### Crystals with the bcc structure: lattice parameter a and density

Below are the lattice parameter a and density of 14 crystals with the bcc structure. All values come from revPBE calculations run in VASP.

```
crystal  a (Å)  density (g/cm³)
Co        2.78             9.11
Mn        2.80             8.32
Ni        2.82             8.73
Cr        2.86             7.37
Cu        2.91             8.52
Pd        3.16            11.19
Zn        3.17             6.81
Nb        3.32             8.39
Se        3.46             6.33
Mg        3.60             1.73
Gd        4.10             7.60
K         5.41             0.82
Rb        5.84             1.43
Cs        6.35             1.72
```

At 6.35 Å, the lattice parameter a of Cs is the largest in the table. The smallest is that of Co, at 2.78 Å. Crystals with a higher density mostly have a smaller lattice parameter a. The tendency does not hold for Pd and Mn. Although the density of Pd, 11.19 g/cm³, is higher than that of Mn, 8.32 g/cm³, its lattice parameter a of 3.16 Å is larger than the 2.80 Å of Mn. At nearly equal density, 1.73 g/cm³ for Mg and 1.72 g/cm³ for Cs, the two crystals differ clearly in lattice parameter a, with 3.60 Å and 6.35 Å.